### Calculated Fermi velocities of crystals of two elements

For 8 crystals of two elements, we calculated the Fermi velocities with r2SCAN+D3(BJ) as implemented in GPAW. Before these calculations, the structures were relaxed with PBEsol, which is a different method. The column for mean atomic mass is derived from the formula, not from the calculations.

| crystal | mean atomic mass (u) | mean Fermi velocity (×10⁵ m/s) |
|---|---|---|
| GeSn (P-3m1) | 95.7 | 4.49 |
| BiAs (NiAs type) | 142.0 | 7.59 |
| Li3Au (Fm-3m) | 54.4 | 7.71 |
| AlCu (R-3m) | 45.3 | 9.71 |
| GaIn2 (I4/mmm) | 99.8 | 12.12 |
| InAg (P4/mmm) | 111.3 | 12.35 |
| LiPb (CsCl type) | 107.1 | 15.01 |
| SnAs (rock salt) | 96.8 | 15.49 |

For these crystals, knowing the mean atomic mass says little about the Fermi velocity. Despite a similar mean atomic mass, 95.7 u for GeSn and 96.8 u for SnAs, the two crystals differ clearly in Fermi velocity: 4.49 ×10⁵ m/s against 15.49 ×10⁵ m/s. SnAs shows the highest Fermi velocity, 15.49 ×10⁵ m/s. At the other end, GeSn has the lowest Fermi velocity, 4.49 ×10⁵ m/s.